**Crystals of two elements: calculated density and volume per atom**

Using rVV10 calculations run in the unnamed code, the density and volume per atom were determined for 7 crystals of two elements. The results are shown below. The mean atomic mass given in the table is not a calculated result but follows directly from the chemical formula.

```
crystal,structure,density (g/cm³),volume per atom (Å³),mean atomic mass (u)
SiC,P6_3mc,3.1,10.6,20.05
GaN,zinc blende,5.8,11.9,41.87
HgO,P3_221,10.5,17.1,108.29
Li2Mg,cubic Laves,1.1,19.5,12.73
SiS2,P2_1/c,2.2,23.1,30.74
SnTe,rock salt,6.1,33.8,123.16
CdI2,CdI2 type,5.5,36.5,122.07
```

In these crystals, a higher mean atomic mass generally goes along with a higher density. A counterexample is provided by SiS2, whose mean atomic mass of 30.74 u is higher than the 20.05 u of SiC, while its density of 2.2 g/cm³ is lower than that of SiC, which is 3.1 g/cm³. The heavier atoms of SiS2 would by themselves make it denser than SiC. They are, however, spread over more room (23.1 Å³ per atom against 10.6 Å³), and this more than compensates, so that SiS2 ends up with the lower density. At 10.5 g/cm³, the density of HgO is highest among these crystals, and at 1.1 g/cm³, that of Li2Mg is lowest.